### Crystals of four elements and their computed band gaps

For 17 crystals of four elements, the following table gives the band gaps. These values come from calculations with HSE06@PBE, carried out in GPAW 26.7.0. It should be kept in mind that the geometries come from a prior relaxation with PBEsol. The mean atomic mass given in the table is not a result of the calculations but follows directly from the chemical formula.

```
crystal       structure  band gap (eV)  mean atomic mass (u)
Ca2MgCd3Sb4          Cm          0.924                 92.87
BaZrPb2O7          Imma          1.682                 68.63
Al4SbAs2P           I-4          1.690                 51.31
Mg3Zn2CdTe6        P3m1          1.959                 90.14
AlInAsP          Pmn2_1          2.019                 61.92
Al2CdTe2Se2          C2          2.329                 82.79
CsRbPdCl6         F-43m          2.594                 59.72
Sr2NbBiO6          Pmm2          2.748                 57.31
SrTe2C2N2          C2/c          3.112                 56.41
Cs4SnPb3F12       Im-3m          3.122                 75.00
Al3Ga2InN6           Cm          3.330                 34.94
Zr2HfPb3O9         P3m1          4.097                 75.10
KLiI2O8            R-3m          4.188                 35.65
HfIn2SiO7            Cm          4.401                 49.84
BaSrZr2O6          Amm2          5.147                 50.34
BaSrZr2O6         I-42m          5.444                 50.34
Na3Li3Br2Cl4       C2/m          6.107                 32.62
```

As a tendency, the crystals whose band gap is larger show a lower mean atomic mass, even if a few do not fit. Compare Zr2HfPb3O9 with Al4SbAs2P: Zr2HfPb3O9 has the larger band gap, 4.097 eV against 1.690 eV, while its mean atomic mass of 75.10 u is higher than the 51.31 u of Al4SbAs2P. Averaged over the 3 crystals that contain cadmium, the band gap comes to 1.737 eV. The remaining crystals give a mean of 3.549 eV.